**Table of bulk modulus, Young's modulus, density and volume per atom for crystals that contain silicon**

For each of 7 crystals that contain silicon, the table records the bulk modulus, Young's modulus, density and volume per atom as calculated with PBEsol in GPAW.

```
crystal	structure	bulk modulus (GPa)	Young's modulus (GPa)	density (g/cm³)	volume per atom (Å³)
Si5Sn	P2_1/m	81.6	128	3.2	22.1
Si5Sn	Imm2	81.8	129	3.2	22.1
Zn2Si2AsP3	C2	88.2	131	3.8	19.4
Si10GeSn	Pm	85.3	136	3.1	21.3
Ti2ZnSi	Pmmm	140.0	163	5.5	14.4
CoMoSi	half-Heusler	222.1	239	7.3	13.8
Si3N4	P6_3/m	242.7	299	3.2	10.6
```

Splitting the table gives a mean volume per atom of 21.8 Å³ for the 3 crystals that contain tin and of 14.6 Å³ for all others. The volume per atom and the bulk modulus broadly move in opposite directions: where the former is larger, the latter is usually lower.